In this example we look at 15 crystals that contain platinum. For each of them the table gives the mean nearest-neighbour distance and density, all calculated with PBE using SIESTA.

| crystal | structure | mean nearest-neighbour distance (Å) | density (g/cm³) |
|---|---|---|---|
| LiPtF6 | R-3 | 1.940 | 5.12 |
| Ni3PtSi8 | R-3m | 2.364 | 5.75 |
| Sr2PtS2O2 | I4/mmm | 2.378 | 5.96 |
| Ti2NiPtSi4 | Pm | 2.418 | 6.39 |
| TiPtSi2 | Pmn2_1 | 2.540 | 7.94 |
| La2PtO4 | I4/mmm | 2.250 | 8.29 |
| MnPtO4 | Cmmm | 1.932 | 8.37 |
| La2AgPtGe2 | P-6m2 | 2.826 | 8.53 |
| Ti2Pt | Immm | 2.754 | 9.59 |
| CuPtGe2 | Pnnm | 2.548 | 9.91 |
| Fe2Pt | CdI2 type | 2.539 | 12.48 |
| Pt3IrSi2Ge2 | Pm | 2.473 | 12.71 |
| PtRu3 | Cu3Au type | 2.718 | 14.57 |
| AgPt | P4/mmm | 2.789 | 15.12 |
| CaPt5 | P6/mmm | 2.765 | 15.19 |

As a rule of thumb for this table, a higher density mostly comes with a larger mean nearest-neighbour distance, even if not every pair of crystals follows it. The comparison of MnPtO4 with Sr2PtS2O2 goes against the trend. Although MnPtO4 has the higher density of the two, 8.37 g/cm³ rather than 5.96 g/cm³, its mean nearest-neighbour distance is smaller: 1.932 Å against 2.378 Å.

PBE usually gives volumes slightly larger than measured ones, and so densities that are slightly too low.